Calculations with PBEsol in Quantum ESPRESSO gave effective hole mass, Debye temperature and density for 6 crystals of four elements. The table collects the results. Unlike the other columns, the mean atomic mass follows directly from the formula.

\begin{tabular}{lrrrrr}
\hline
crystal & structure & mean atomic mass (u) & hole mass (mₑ) & elastic Debye temperature (K) & density (g/cm³) \\
\hline
Al2GaInO6 & P-3m1 & 33.5 & 1.49 & 639.5 & 5.425 \\
Na2Mg2CS & P4mm & 23.1 & 0.94 & 424.3 & 2.137 \\
Ti2Pt2SiGe & P-4m2 & 97.8 & 0.70 & 349.1 & 9.606 \\
MgZnAl4Te8 & F-43m & 87.0 & 0.41 & 223.9 & 5.205 \\
BeCdSeS & Pmm2 & 58.1 & 0.34 & 302.6 & 4.726 \\
Zn2BeSe2S & Imm2 & 55.0 & 0.33 & 342.7 & 4.711 \\
\hline
\end{tabular}

At 639.5 K, Al2GaInO6 has the highest Debye temperature in the table. At the other end stands MgZnAl4Te8, with 223.9 K. Where the Debye temperature is higher, the effective hole mass is usually larger too. One exception is Zn2BeSe2S. Its Debye temperature of 342.7 K exceeds the 223.9 K of MgZnAl4Te8. Its effective hole mass, 0.33 mₑ, is nevertheless smaller than the 0.41 mₑ of MgZnAl4Te8.